I calculated the surface energy and mean nearest-neighbour distance of 9 films that contain nitrogen with MACE-MPA-0, using MACE 0.3.16, and put the results in the table below.

| crystal | crystal structure | film | surface energy (J/m²) | mean nearest-neighbour distance (Å) |
|---|---|---|---|---|
| Ti3CN2(010) | C2/c | 9.0 Å | 3.15 | 2.06 |
| NbN(11-20) | WC type | 5.8 Å | 2.38 | 2.12 |
| TaNbCN(11-20) | R3m | 7.8 Å | 2.24 | 2.13 |
| Sc2VN3(10-10) | P-3m1 | 10.5 Å | 1.97 | 2.06 |
| Ti2N2O(010) | Cc | 10.3 Å | 1.30 | 1.89 |
| Al3GaPN3(11-20) | P3m1 | 8.2 Å | 1.06 | 1.93 |
| Sc3Al2N5(010) | Immm | 4.4 Å | 0.91 | 2.06 |
| Al2GaAsN2(100) | P2_1 | 5.2 Å | 0.45 | 2.02 |
| Ga3Sb2N(100) | I-4m2 | 7.8 Å | 0.18 | 2.31 |

In this set, the mean nearest-neighbour distance and the surface energy don't seem to be connected in any obvious way. I get the largest mean nearest-neighbour distance for Ga3Sb2N(100), 2.31 Å, and the smallest mean nearest-neighbour distance for Ti2N2O(010), 1.89 Å.